## Point defects in crystals that contain sulfur: outward shift of the neighbours and maximum shift of a host atom

Here we give the outward shift of the neighbours and maximum shift of a host atom of 10 point defects in crystals that contain sulfur. The values come from PET-OMAD-S+D3(BJ) calculations in UPET 0.3.1.

| crystal | crystal structure | defect | mean outward shift of neighbours (Å) | max. shift of a host atom (Å) |
|---|---|---|---|---|
| WS2 | – | W vacancy, sheet, cell of 35 atoms | 0.015 | 0.08 |
| ZrPtSn2Se4S4 | – | Sn vacancy, sheet, cell of 35 atoms | -0.210 | 1.06 |
| Zn3Te2S | P3m1 | Te vacancy (site 2 of 4), cell of 35 atoms | -0.468 | 0.71 |
| GaIn5Se5S | P3m1 | Se vacancy (site 3 of 5), cell of 35 atoms | -0.390 | 0.40 |
| Mo4Se3S5 | P3m1 | Se-on-S antisite (site 5 of 5), cell of 36 atoms | 0.045 | 0.05 |
| W2Se3S | P3m1 | S-on-Se antisite (site 3 of 3), cell of 24 atoms | -0.021 | 0.02 |
| BiSb3Te4S2 | R3m | Bi-on-Te antisite (site 3 of 4), cell of 30 atoms | -0.025 | 0.10 |
| MgCdHgS3 | P3m1 | S vacancy (next to 1 Cd and 3 Mg), cell of 23 atoms | -0.257 | 0.82 |
| MoS2 | P6_3/mmc | S-on-Mo antisite, cell of 24 atoms | 0.024 | 0.05 |
| W2SeS3 | P3m1 | S vacancy (site 3 of 3), cell of 23 atoms | -0.024 | 0.04 |

The table shows a trend. When the outward shift of the neighbours is larger, the maximum shift of a host atom is mostly smaller. Among the departures from this tendency is the Se-on-S antisite in Mo4Se3S5. Its outward shift of the neighbours of 0.045 Å exceeds the -0.021 Å of the S-on-Se antisite in W2Se3S, whereas its maximum shift of a host atom (0.05 Å) is larger than the 0.02 Å found for the S-on-Se antisite in W2Se3S. The outward shift of the neighbours ranges from -0.468 Å for the Te vacancy in Zn3Te2S to 0.045 Å for the Se-on-S antisite in Mo4Se3S5.